For 11 point defects in crystals that contain silicon, the distance to the site's neighbours and change in volume per atom were calculated with PBEsol, using VASP, and are listed in the table.

```
crystal     crystal structure                                           defect  mean distance to neighbours (Å)  change in volume (%)
Zr2TiPtSi4                 Pm  12.5% As, −2% biaxial strain in the (001) plane                           2.8015                  2.15
TiSi                     Pnma                                           25% Hf                           2.6806                  4.09
Mg2Si            antifluorite                       Ga-doped, cell of 24 atoms                           2.6733                 -1.15
IrSi                    P2_13                       Fe-doped, cell of 32 atoms                           2.6620                 -1.15
NaSi2N3                Cmc2_1                                         16.7% Cd                           2.5882                  1.07
Si3Pb                     R3m                       Al-doped, cell of 28 atoms                           2.5641                  0.24
CoSi                    P2_13                                         12.5% Fe                           2.5122                  0.30
Si5Ge3                     Pm                                           20% As                           2.4725                  2.12
Si3Sn                    C2/m                                         12.5% Ga                           2.4692                 -1.67
CoNi3Si8                Pm-3m                                         12.5% Al                           2.3711                  1.12
TaSiC2                   P3m1                       Sc-doped, cell of 48 atoms                           2.1687                  0.49
```

Among these crystals, Zr2TiPtSi4 with 12.5% As has the largest distance to the site's neighbours (2.8015 Å) and Sc-doped TaSiC2 the smallest (2.1687 Å). There is no clear connection between the change in volume per atom and the distance to the site's neighbours of these crystals.